For 14 films with (100) faces that contain oxygen, the mean nearest-neighbour distance, band gap and electron affinity were computed at the PBE level with VASP 6.6.1. The results are collected in the table.

| crystal | crystal structure | film | mean nearest-neighbour distance (Å) | band gap (eV) | electron affinity (eV) |
|---|---|---|---|---|---|
| WO3(100) | P4/ncc | 8.0 Å | 1.79 | 1.862 | 6.7 |
| SiO2(100) | Pna2_1 | 10.3 Å | 1.59 | 2.228 | 4.7 |
| HfTiO4(100) | P-42_1m | 9.5 Å | 1.90 | 2.941 | 4.6 |
| AlGa3O6(100) | – | 12 Å, Al at the surface | 1.88 | 2.325 | 4.4 |
| Nb2O5(100) | C2/m | 13.0 Å | 1.87 | 1.426 | 4.4 |
| MgTiO3(100) | C2/m | 12.7 Å | 1.87 | 3.369 | 4.2 |
| Na2BiSbO4(100) | C2 | 11.8 Å | 2.12 | 1.587 | 3.9 |
| LuTiClO3(100) | C2/m | 9.5 Å | 2.04 | 2.566 | 3.6 |
| NaTaO3(100) | Cmcm | 7.2 Å | 1.98 | 3.941 | 3.5 |
| YClO(100) | P4/nmm | 5.9 Å | 2.35 | 3.458 | 3.2 |
| Sr4Bi2O(100) | I4/mmm | 10.1 Å | 2.89 | 0.156 | 2.6 |
| KLaPdO3(100) | C2/m | 13.0 Å | 2.24 | 0.337 | 2.5 |
| HfO2(100) | I4_1/amd | 8.0 Å | 1.99 | 4.220 | 2.5 |
| ZrO2(100) | – | 9 Å, Zr at the surface | 2.07 | 2.891 | 2.2 |

Crystals with a larger electron affinity tend to have a smaller mean nearest-neighbour distance. An exception is formed by Na2BiSbO4(100) and HfO2(100): the electron affinity of Na2BiSbO4(100) (3.9 eV) is larger than that of HfO2(100) (2.5 eV), yet its mean nearest-neighbour distance (2.12 Å) is larger than that of HfO2(100) (1.99 Å).